Calculated values of density of states near the Fermi level, Fermi velocity and degree of spin polarisation near the Fermi level are given below for 9 crystals that contain cobalt. All were obtained with r2SCAN using GPAW.

```
crystal	structure	DOS within 0.2 eV of the Fermi level (states/eV per atom)	mean Fermi velocity (×10⁵ m/s)	degree of spin polarisation (%)
Co2RuSi	Heusler	0.502	5.2	27.4
CoCu	NiAs type	0.511	5.1	45.8
FeCo3	Cu3Au type	0.583	4.8	57.5
AlCoNiCu	F-43m	0.737	4.5	54.3
VAlCo2	Heusler	0.307	3.2	98.7
NbCo2Ir	Heusler	1.068	3.2	17.0
Fe2CoPb	F-43m	0.820	3.1	60.3
ZnCo	CsCl type	1.542	2.6	74.5
CoO	rock salt	1.791	0.9	99.7
```

The degree of spin polarisation near the Fermi level ranges from 17.0 % for NbCo2Ir to 99.7 % for CoO. The degree of spin polarisation near the Fermi level is mostly lower where the Fermi velocity is higher. Against this trend, the degree of spin polarisation near the Fermi level of FeCo3 (57.5 %) is higher than that of NbCo2Ir (17.0 %), even though the Fermi velocity of FeCo3 (4.8 ×10⁵ m/s) is higher than that of NbCo2Ir (3.2 ×10⁵ m/s).